**Computed refractive index at 589 nm, refractive index at 193 nm, extinction coefficient at 589 nm and extinction coefficient at 193 nm of crystals of three elements**

Gathered in the table are 10 crystals of three elements, together with their refractive index at 589 nm, refractive index at 193 nm, extinction coefficient at 589 nm and extinction coefficient at 193 nm as calculated with VASP using r2SCAN (shifted to the HSE03 gap).

| crystal | refractive index at 589 nm | refractive index at 193 nm | extinction coefficient at 589 nm | extinction coefficient at 193 nm |
|---|---|---|---|---|
| Mo3SiGe5 (C2) | 5.222 | 2.490 | 2.81 | 3.669 |
| Mo3Si4Ge2 (C2) | 5.766 | 2.745 | 2.56 | 3.692 |
| CaAg2S2 (P-3m1) | 2.682 | 2.195 | 0.22 | 1.722 |
| GaIn3S6 (P1) | 2.527 | 2.437 | 0.02 | 1.470 |
| AlAgSe2 (I-42d) | 2.658 | 2.370 | 0.01 | 1.473 |
| GaInS3 (Cc) | 2.499 | 2.520 | 0.00 | 1.453 |
| Al7InN8 (P-3m1) | 2.263 | 2.963 | 0.00 | 0.234 |
| CdCN2 (R-3m) | 2.062 | 2.048 | 0.00 | 0.913 |
| ZnCN2 (R-3m) | 2.168 | 2.059 | 0.00 | 1.382 |
| Ga3InS6 (P1) | 2.511 | 2.629 | 0.00 | 1.646 |

The data suggest that the refractive index at 589 nm is generally higher in crystals whose extinction coefficient at 193 nm is higher. One pair that goes against it is CdCN2 and Al7InN8. Although CdCN2 has the higher extinction coefficient at 193 nm, 0.913 compared with 0.234, its refractive index at 589 nm of 2.062 is lower than the 2.263 of Al7InN8. The refractive index at 589 nm spans the range from 2.062 for CdCN2 to 5.766 for Mo3Si4Ge2. The 3 crystals that contain nitrogen have a mean refractive index at 589 nm of 2.164, compared with 3.409 for the remainder.